## Calculated density and volume per atom of crystals of three elements

Calculations with rev-vdW-DF2 in CP2K gave the density and volume per atom shown here. The set covers 7 crystals of three elements. Mean atomic mass comes from the formula, not from the calculations.

\begin{tabular}{lrrrr}
\hline
crystal & structure & density (g/cm³) & mean atomic mass (u) & volume per atom (Å³) \\
\hline
AgInTe2 & P-4m2 & 5.7 & 119.47 & 34.943 \\
Hf3WSe8 & Pmm2 & 7.8 & 112.59 & 24.009 \\
Sc4Se3S & Pm-3m & 4.8 & 56.10 & 19.582 \\
Nb2SeS & Pmm2 & 7.2 & 74.21 & 17.030 \\
Ti2PtMo & Heusler & 10.5 & 96.69 & 15.319 \\
AlMoB & Cmcm & 6.3 & 44.58 & 11.658 \\
ZrHfO4 & I-42m & 8.3 & 55.62 & 11.105 \\
\hline
\end{tabular}

Of all entries, AgInTe2 shows the largest volume per atom, 34.943 Å³. At the other end is ZrHfO4, with 11.105 Å³. In most cases, where the mean atomic mass is higher, the volume per atom is larger. Compare Ti2PtMo and Sc4Se3S. Ti2PtMo has the higher mean atomic mass, 96.69 u against 56.10 u. Its volume per atom, 15.319 Å³, is still smaller than the 19.582 Å³ of Sc4Se3S.